### Exercise: comparing outward shift of the neighbours, defect formation energy and maximum shift of a host atom across tellurium vacancies

The values in the table are not measured but calculated: outward shift of the neighbours, defect formation energy and maximum shift of a host atom for 10 tellurium vacancies, obtained with PET-MAD-S 1.6 in UPET.

| crystal | crystal structure | defect | mean outward shift of neighbours (Å) | defect formation energy (eV) | max. shift of a host atom (Å) |
|---|---|---|---|---|---|
| Cs3TeF | Pm-3m | Te vacancy, cell of 34 atoms | 0.222 | 4.22 | 0.28 |
| ZnCdTeSe | P3m1 | Te vacancy, cell of 35 atoms | -0.136 | 3.34 | 1.12 |
| Ga2TeSe | – | Te vacancy (site 3 of 3), sheet, cell of 35 atoms | -0.169 | 2.49 | 0.63 |
| MgTe | rock salt | Te vacancy, cell of 53 atoms | 0.291 | 2.43 | 0.29 |
| PbTe | rock salt | Te vacancy, cell of 31 atoms | -0.183 | 2.26 | 0.64 |
| ReMoTe2S2 | Imm2 | Te vacancy (next to 2 Mo and 1 Re), cell of 23 atoms | 0.079 | 2.01 | 0.11 |
| ZrTiPTe2 | – | Te vacancy (next to 3 Ti), sheet, cell of 34 atoms | 0.213 | 1.80 | 0.23 |
| Hg4TeS3 | P-43m | Te vacancy, cell of 31 atoms | -0.562 | 1.54 | 0.90 |
| Sb2As2Te5Se | Cm | Te vacancy (site 3 of 5), cell of 29 atoms | -0.092 | 1.42 | 0.76 |
| InTe | rock salt | Te vacancy, cell of 31 atoms | -0.289 | 0.70 | 1.33 |

Of the crystals in the table, the Te vacancy in MgTe has the largest outward shift of the neighbours, 0.291 Å, and the Te vacancy in Hg4TeS3 the smallest, -0.562 Å. Here the maximum shift of a host atom and the outward shift of the neighbours tend to move in opposite directions. Not every pair follows this. Although the Te vacancy in MgTe has a larger maximum shift of a host atom than the Te vacancy in ReMoTe2S2 (0.29 Å against 0.11 Å), its outward shift of the neighbours is larger (0.291 Å against 0.079 Å). Comparing the Te vacancy in ZnCdTeSe with the Te vacancy in PbTe gives a further exception. With a maximum shift of a host atom of 1.12 Å, the Te vacancy in ZnCdTeSe lies above the Te vacancy in PbTe at 0.64 Å, so the Te vacancy in ZnCdTeSe has the larger maximum shift of a host atom. Even so, its outward shift of the neighbours of -0.136 Å is larger than the -0.183 Å found for the Te vacancy in PbTe.

We consider neutral defects only, with energies given for atoms exchanged with the pure elements.